Sheets that contain sulfur: minimum direct gap, electron affinity and ionisation energy

This table contains calculated values of minimum direct gap, electron affinity and ionisation energy for 8 sheets that contain sulfur. All calculations were done in GPAW 26.7.0 using PBE0@PBE. The calculations used crystal structures relaxed with PBE+D3(BJ).

```
crystal             form  minimum direct gap (eV)  electron affinity (eV)  ionisation energy (eV)
W2Se3S          2 layers                    2.627                     3.0                     5.3
WS2             2 layers                    3.026                     3.3                     5.9
PtSnS4          2 layers                    2.856                     4.3                     7.0
ZrHf2Se4S2  single layer                    2.206                     4.4                     6.4
Bi4Te2Se3S      2 layers                    1.252                     4.5                     5.7
HfS2            5 layers                    3.521                     4.6                     7.1
SnS2        single layer                    3.385                     4.6                     7.7
ZrHfS4          3 layers                    2.633                     4.6                     7.2
```

A larger electron affinity usually goes together with a higher ionisation energy in this table. The trend is broken by Bi4Te2Se3S and PtSnS4. With 4.5 eV, Bi4Te2Se3S has a larger electron affinity than PtSnS4 with 4.3 eV, but the ionisation energy of Bi4Te2Se3S (5.7 eV) is lower than that of PtSnS4 (7.0 eV). Of the crystals in the table, 3 contain hafnium. Their mean electron affinity is 4.5 eV, while that of the others is 3.9 eV.